**Computed values of effective hole mass, effective electron mass and band gap for crystals that contain sulfur**

For 11 crystals that contain sulfur, the effective hole mass, effective electron mass and band gap were calculated with PBE+D3(BJ), using GPAW, and the results are collected in the following table. The calculations were performed on structures previously relaxed with PBE.

| crystal | hole mass (mₑ) | electron mass (mₑ) | band gap (eV) |
|---|---|---|---|
| Zn3HgS4 (P3m1) | 0.425 | 0.13 | 0.83 |
| AlGaIn2S6 (R3) | 0.678 | 0.09 | 0.66 |
| AlGaS3 (R-3) | 0.645 | 0.13 | 1.38 |
| MgZn2SeS2 (I-4m2) | 0.405 | 0.17 | 1.88 |
| Li3PS4 (I-42m) | 1.429 | 1.15 | 2.79 |
| Na2SO (P31m) | 2.881 | 0.49 | 1.06 |
| Lu2ZnS4 (spinel) | 0.432 | 0.21 | 0.70 |
| Cd3HgS4 (P3m1) | 0.230 | 0.08 | 0.56 |
| NaS (P-62m) | 1.066 | 0.38 | 0.85 |
| Lu2CdS4 (spinel) | 0.445 | 0.22 | 1.12 |
| Cd6TeSe2S3 (P31m) | 0.210 | 0.08 | 0.50 |

The band gap ranges from 0.50 eV for Cd6TeSe2S3 to 2.79 eV for Li3PS4. On the whole, a larger effective electron mass is accompanied by a larger band gap, though some exceptions occur.

Exceptions do occur. For Na2SO, an effective electron mass of 0.49 mₑ is found together with a band gap of 1.06 eV, and for MgZn2SeS2, an effective electron mass of 0.17 mₑ together with a band gap of 1.88 eV. Thus Na2SO has the larger effective electron mass, but its band gap is smaller. Another case of this kind is found when NaS is compared with AlGaS3. The larger effective electron mass belongs to NaS (0.38 mₑ versus 0.13 mₑ), but a band gap of 0.85 eV is obtained for it, which is smaller than the 1.38 eV of AlGaS3.

It is known that PBE+D3(BJ) usually gives band gaps smaller than those measured.